# Minimum direct gaps of crystals that contain antimony

Calculations with PBE in CP2K were carried out for 11 crystals that contain antimony. The table lists the resulting minimum direct gaps. The geometries used were taken from prior relaxations with PBEsol. Unlike the other columns, the mean atomic mass came directly from the composition.

| crystal | structure | mean atomic mass (u) | minimum direct gap (eV) |
|---|---|---|---|
| AlFe2SbO6 | R3 | 35.64 | 0.2 |
| AlB2Sb3 | I-4m2 | 68.98 | 0.3 |
| Al2SbAs | F-43m | 62.66 | 0.5 |
| Li2Co3SbO8 | R-3m | 31.46 | 0.9 |
| Al4SbAs3 | Cm | 56.81 | 0.9 |
| Ca4SbAsO | I4mm | 53.28 | 1.3 |
| In3SbO6 | R3 | 56.22 | 1.7 |
| Al6SbAs3P2 | P31m | 47.53 | 1.8 |
| KHf2SbO6 | I-42m | 61.38 | 1.9 |
| NbPb2SbO6 | Amm2 | 72.51 | 2.1 |
| Li7SbO6 | R3 | 19.02 | 3.7 |

The minimum direct gap did not follow the mean atomic mass in any evident way. The mean minimum direct gap was 0.7 eV among the 5 crystals that contain aluminium and 1.9 eV among the rest. The largest minimum direct gap in the table belonged to Li7SbO6, at 3.7 eV, and the smallest to AlFe2SbO6, at 0.2 eV.

Calculations of this kind did not show whether all of these crystals could be synthesised, and some were known only as hypothetical structures.